Here are 14 crystals that contain indium with their transverse speed of sound and estimated Vickers hardness. Every value comes from a PBE+D3(BJ) calculation run in CP2K 2026.2.

```json
[
  {"crystal": "In4AsP3 (P-43m)", "transverse speed of sound (km/s)": 2.453, "estimated Vickers hardness (GPa)": 4.46},
  {"crystal": "InBSbAs (R3m)", "transverse speed of sound (km/s)": 2.643, "estimated Vickers hardness (GPa)": 6.07},
  {"crystal": "AlInP2 (R3m)", "transverse speed of sound (km/s)": 3.218, "estimated Vickers hardness (GPa)": 5.78},
  {"crystal": "InAlSb2 (R3m)", "transverse speed of sound (km/s)": 2.220, "estimated Vickers hardness (GPa)": 3.71},
  {"crystal": "AlInSbAs (P3m1)", "transverse speed of sound (km/s)": 2.341, "estimated Vickers hardness (GPa)": 4.01},
  {"crystal": "InN (wurtzite)", "transverse speed of sound (km/s)": 2.776, "estimated Vickers hardness (GPa)": 7.80},
  {"crystal": "AlInAsP (Pmm2)", "transverse speed of sound (km/s)": 2.881, "estimated Vickers hardness (GPa)": 5.33},
  {"crystal": "InAlSb2 (P-4m2)", "transverse speed of sound (km/s)": 2.209, "estimated Vickers hardness (GPa)": 3.67},
  {"crystal": "InAlSb2 (I-42d)", "transverse speed of sound (km/s)": 2.236, "estimated Vickers hardness (GPa)": 3.77},
  {"crystal": "AlInAs2 (P-4m2)", "transverse speed of sound (km/s)": 2.621, "estimated Vickers hardness (GPa)": 4.91},
  {"crystal": "InAlSb2 (P3m1)", "transverse speed of sound (km/s)": 2.186, "estimated Vickers hardness (GPa)": 3.59},
  {"crystal": "AlGaIn2Sb4 (I-42m)", "transverse speed of sound (km/s)": 2.073, "estimated Vickers hardness (GPa)": 3.41},
  {"crystal": "In2PN (P-4m2)", "transverse speed of sound (km/s)": 2.485, "estimated Vickers hardness (GPa)": 5.19},
  {"crystal": "In3AsP2 (P3m1)", "transverse speed of sound (km/s)": 2.409, "estimated Vickers hardness (GPa)": 4.37}
]
```

Of all the crystals here, AlInP2 has the highest transverse speed of sound (3.218 km/s) and AlGaIn2Sb4 the lowest (2.073 km/s). Look down the table and a trend appears: crystals whose transverse speed of sound is higher usually have an estimated Vickers hardness that is higher. Compare AlInP2 with InN. AlInP2 has a higher transverse speed of sound, 3.218 km/s against 2.776 km/s, and still its estimated Vickers hardness, at 5.78 GPa, is lower than that of InN, at 7.80 GPa. On average, the transverse speed of sound is 2.273 km/s for the 7 crystals that contain antimony and 2.692 km/s for the others.